**Results for crystals that contain chromium: maximum atomic spin moment and maximum atomic orbital moment**

Here we have 9 crystals that contain chromium. Their maximum atomic spin moment and maximum atomic orbital moment were computed with PBEsol+SOC, using VASP. The crystal structures had been relaxed beforehand, using r2SCAN. The mean atomic mass in the table is not a calculated result: it follows directly from the chemical formula.

```
crystal            max. spin moment of an atom (μB)  max. orbital moment of an atom (μB)  mean atomic mass (u)
Ti2CrSiC4 (P3m1)                              1.868                                 0.02                  28.0
Ti3CrN4 (Pm-3m)                               2.291                                 0.03                  31.5
TiCrN2 (P4/mmm)                               2.415                                 0.04                  32.0
TiCr3N4 (Pm-3m)                               2.481                                 0.03                  32.5
CrN (rock salt)                               2.439                                 0.04                  33.0
Cr5AlSi4 (P4/mmm)                             1.959                                 0.01                  39.9
RbCr5S8 (C2/m)                                2.914                                 0.02                  43.0
CrBiO3 (R3c)                                  2.642                                 0.04                  61.8
CrWAsO (P4/nmm)                               3.002                                 0.03                  81.7
```

The mean atomic mass and the maximum atomic spin moment move in the same direction for most of these crystals, with a higher mean atomic mass generally meaning a larger maximum atomic spin moment. Look at Cr5AlSi4 and TiCrN2 to see that the rule is not strict: Cr5AlSi4 has a higher mean atomic mass (39.9 u against 32.0 u), but a smaller maximum atomic spin moment (1.959 μB against 2.415 μB). For the maximum atomic spin moment, the extremes are CrWAsO (3.002 μB) and Ti2CrSiC4 (1.868 μB). The 4 crystals that contain titanium have a mean maximum atomic spin moment of 2.264 μB, and the others one of 2.591 μB.